Calculated with LDA in CP2K, the longitudinal speed of sound and elastic constant C44 of 12 crystals that contain aluminium are collected in the table below. Mean atomic masses were derived from the formulas, not obtained from the calculations.

| crystal | structure | mean atomic mass (u) | longitudinal speed of sound (km/s) | C44 (GPa) |
|---|---|---|---|---|
| AlN | zinc blende | 20.49 | 10.574 | 190 |
| Al3BP2N2 | P-4m2 | 22.71 | 9.772 | 131 |
| GaAlN2 | P3m1 | 31.18 | 8.620 | 102 |
| Al2Co | antifluorite | 37.63 | 6.808 | 50 |
| Al3CoCu | P3m1 | 40.69 | 7.231 | 91 |
| InAlN2 | R-3m | 42.45 | 7.707 | 128 |
| LaAlO3 | cubic perovskite | 42.78 | 7.890 | 177 |
| AlGa3P4 | P-4m2 | 45.01 | 6.556 | 69 |
| AlIn2P3 | P3m1 | 58.26 | 5.510 | 33 |
| AlIn2As3 | P3m1 | 80.23 | 4.539 | 28 |
| AlGaIn2Sb4 | P-4m2 | 101.67 | 3.989 | 34 |
| AlIn2Sb3 | P3m1 | 103.65 | 3.935 | 23 |

- Longitudinal speed of sound ranges from 3.935 km/s for AlIn2Sb3 up to 10.574 km/s for AlN.
- Where elastic constant C44 is higher, longitudinal speed of sound is usually higher too.
- Against the tendency, InAlN2 shows a higher elastic constant C44 than GaAlN2 (128 GPa vs. 102 GPa), while its longitudinal speed of sound is lower (7.707 km/s vs. 8.620 km/s).